For 9 point defects in crystals that contain oxygen, the table gives the outward shift of the neighbours, maximum shift of a host atom, maximum gap near the Fermi level and defect formation energy that the unnamed code yields at the r2SCAN+D3(BJ)-ATM level.

| crystal | crystal structure | defect | mean outward shift of neighbours (Å) | max. shift of a host atom (Å) | max. gap near the Fermi level (eV) | defect formation energy (eV) |
|---|---|---|---|---|---|---|
| Ba2TiSnO6 | Fm-3m | Sn-on-Ti antisite, cell of 40 atoms | 0.052 | 0.052 | 3.213 | 4.82 |
| ThHf2O6 | P-31m | O vacancy, cell of 26 atoms | 0.014 | 0.074 | 3.096 | 7.23 |
| SiGeSn2O8 | P2 | Ge-on-Si antisite, cell of 48 atoms | 0.077 | 0.092 | 2.972 | 3.02 |
| La2LuScO6 | Pm | O vacancy (site 1 of 6), cell of 29 atoms | 0.041 | 0.081 | 2.705 | 6.69 |
| InHO2 | Pmn2_1 | O vacancy (site 2 of 2), cell of 31 atoms | 0.043 | 0.149 | 2.052 | 4.54 |
| Na3ClO | Pm-3m | Cl vacancy, cell of 39 atoms | 0.035 | 0.035 | 1.994 | 5.14 |
| GeSn3O8 | C2/m | O vacancy (site 1 of 3), cell of 35 atoms | -0.005 | 0.402 | 1.643 | 4.68 |
| ZnSn3O4 | P-1 | Sn vacancy (site 3 of 3), cell of 31 atoms | 0.190 | 0.677 | 1.238 | 2.39 |
| ScGaCu2O4 | P-3m1 | Sc-on-Cu antisite, cell of 32 atoms | 0.123 | 0.125 | 1.208 | -1.26 |

The outward shift of the neighbours ranges from -0.005 Å for the O vacancy in GeSn3O8 to 0.190 Å for the Sn vacancy in ZnSn3O4. Where the defect formation energy is higher, the outward shift of the neighbours is usually smaller. An exception is the O vacancy in La2LuScO6, whose defect formation energy of 6.69 eV is higher than that of the O vacancy in GeSn3O8 (4.68 eV), while its outward shift of the neighbours, 0.041 Å, is larger than that of the O vacancy in GeSn3O8, -0.005 Å. The defects are neutral, and their energies refer to atoms exchanged with the pure elements.